### Calculated minimum direct gap and effective electron mass of crystals of four elements

Using VASP at the mBJ level, we obtained the minimum direct gap and effective electron mass of 11 crystals of four elements, as listed below. Prior to these calculations, all structures were relaxed with PBEsol. The column of mean atomic masses follows from the composition alone and required no calculation.

```
crystal           minimum direct gap (eV)  mean atomic mass (u)  electron mass (mₑ)
ZnHgTeSe (P3m1)                     0.566                118.14                 0.1
InAgSeS (Cc)                        1.181                 83.43                 0.2
MgGa2GeN4 (Pmm2)                    2.261                 36.55                 0.3
ScAgSeS (Cc)                        2.366                 65.96                 1.1
AlAgSeS (Cc)                        2.622                 61.47                 0.3
ZnCdGeO4 (Imma)                     2.753                 44.92                 0.3
Zn4CdSeS4 (R3m)                     2.971                 58.11                 0.3
Mg2GeSnN4 (Pc)                      3.138                 37.00                 0.3
CsNaNiF6 (F-43m)                    4.143                 36.51                 8.1
Zn4SiGeO8 (I-4)                     4.422                 35.02                 0.4
YScSi2O7 (C2)                       6.274                 27.46                 3.1
```

Of all entries, CsNaNiF6 has the largest effective electron mass (8.1 mₑ) and ZnHgTeSe the smallest (0.1 mₑ). Across the table, effective electron mass and minimum direct gap broadly rise together. Exceptions do occur. ScAgSeS has a larger effective electron mass than Mg2GeSnN4 (1.1 mₑ against 0.3 mₑ), yet its minimum direct gap is smaller (2.366 eV against 3.138 eV).

Some of these crystals exist only on paper, and calculations of this kind cannot tell whether all of them can be made.